Computed values of the Fermi velocity, density of states near the Fermi level and formation energy are given for 11 crystals that contain aluminium. We used vdW-DF-C09 within SIESTA.

| crystal | structure | mean Fermi velocity (×10⁵ m/s) | DOS within 0.2 eV of the Fermi level (states/eV per atom) | formation energy (eV/atom) |
|---|---|---|---|---|
| Al2Cu | P4/mmm | 10.168 | 0.31 | 0.011 |
| AlWN2 | P-3m1 | 7.224 | 0.24 | -1.010 |
| MnAlCu2 | Heusler | 7.346 | 0.34 | -0.107 |
| AlMoN2 | P-3m1 | 6.466 | 0.28 | -1.116 |
| Al2CuAg | P-6m2 | 8.590 | 0.26 | -0.078 |
| ZrAlN2 | P-3m1 | 7.135 | 0.24 | -1.591 |
| Al2Rh | P4/mmm | 7.240 | 0.42 | -0.628 |
| MnAlNi2 | Heusler | 4.185 | 0.68 | -0.379 |
| TaAlRu2 | P4/mmm | 4.695 | 0.23 | -0.643 |
| AlSbAsP | R3m | 8.771 | 0.40 | 0.117 |
| Al2Pt | P4/mmm | 8.121 | 0.42 | -0.533 |

The Fermi velocity spans from 4.185 ×10⁵ m/s for MnAlNi2 to 10.168 ×10⁵ m/s for Al2Cu. Crystals with a higher formation energy tend to have a higher Fermi velocity. The trend is not strict.

Compare MnAlNi2 with AlWN2. The formation energy is higher for MnAlNi2 (-0.379 eV/atom against -1.010 eV/atom). The Fermi velocity is lower for MnAlNi2 (4.185 ×10⁵ m/s against 7.224 ×10⁵ m/s). For the 3 crystals that contain copper, the Fermi velocity averages 8.701 ×10⁵ m/s. For the others, it averages 6.730 ×10⁵ m/s.